Results for crystals of space group R-3m: net spin moments per atom

For 13 crystals of space group R-3m, the net spin moments per atom were calculated with WC using FLEUR, and the results are given below. A prior relaxation with PBEsol provided the crystal structures for these calculations. The mean atomic mass requires no calculation beyond the formula itself.

| crystal | net moment per atom (μB) | mean atomic mass (u) |
|---|---|---|
| NiO | 0.00 | 37.35 |
| MnSe | 0.00 | 66.95 |
| MnS | 0.00 | 43.50 |
| MnTe | 0.00 | 91.27 |
| NiCu | 0.00 | 61.12 |
| Li4Co3NiO8 | 0.06 | 24.45 |
| Li4Cr3NiO8 | 0.62 | 23.15 |
| CuCrO2 | 0.75 | 36.88 |
| LiCrO2 | 0.75 | 22.73 |
| CoCu | 0.76 | 61.24 |
| CoNi3 | 0.86 | 58.75 |
| FePt3 | 0.87 | 160.27 |
| FeNi | 1.55 | 57.27 |

In this table, mean atomic mass and net spin moment per atom show no clear relation. NiCu and CoCu have nearly the same mean atomic mass, 61.12 u and 61.24 u, but clearly different net spin moment per atom: 0.00 μB against 0.76 μB. The 3 crystals that contain manganese have a mean net spin moment per atom of 0.00 μB, the others a mean of 0.62 μB.